### Computed values: effective electron mass and band gap of crystals of three elements

This table holds calculated effective electron mass and band gap for 12 crystals of three elements. The method was PBE+D4, run in CP2K 2026.2. Structural relaxation was done first, with PBE, not with the method used for the values here. The mean atomic mass is not a calculated result. It follows directly from the formula.

```
crystal             electron mass (mₑ)  mean atomic mass (u)  band gap (eV)
Li2CO3 (C2/m)                    1.731                  12.3          4.507
Li2CS3 (C2/m)                    0.829                  20.3          0.609
NaLiS2 (P-6m2)                   0.486                  23.5          1.060
NaLiS2 (P3m1)                    0.420                  23.5          0.959
Al2CS (R3m)                      0.331                  24.5          0.923
BaLi4N2 (I4_1/amd)               0.296                  27.6          0.785
Ga3AlN4 (R-3m)                   0.257                  36.5          1.063
AlGa5N6 (R3)                     0.188                  38.3          2.088
Al2InP3 (P3m1)                   0.357                  43.6          1.389
Ga4SeS5 (P1)                     0.211                  51.8          1.319
Cd3Br4F2 (I4/mmm)                0.258                  77.2          1.681
Cs4Br3Cl (Cmmm)                  0.328                 100.9          4.310
```

Compare the effective electron mass with the mean atomic mass. In most cases the crystal whose effective electron mass is larger has the lower mean atomic mass. Cs4Br3Cl is an exception. Its effective electron mass is larger than that of AlGa5N6 (0.328 mₑ against 0.188 mₑ). Yet its mean atomic mass is higher: 100.9 u against 38.3 u.

The same happens with Al2InP3 and BaLi4N2. Of the two, Al2InP3 has the larger effective electron mass: 0.357 mₑ as against 0.296 mₑ. But the mean atomic mass of Al2InP3 is higher than that of BaLi4N2, at 43.6 u as against 27.6 u. The mean effective electron mass is 0.964 mₑ for the 3 crystals that contain carbon, and 0.311 mₑ for the rest. Of all the crystals here, Li2CO3 has the largest effective electron mass: 1.731 mₑ. At the other end sits AlGa5N6, with 0.188 mₑ. With 0.331 mₑ and 0.328 mₑ, Al2CS and Cs4Br3Cl are nearly level in effective electron mass. In mean atomic mass they differ clearly: 24.5 u against 100.9 u.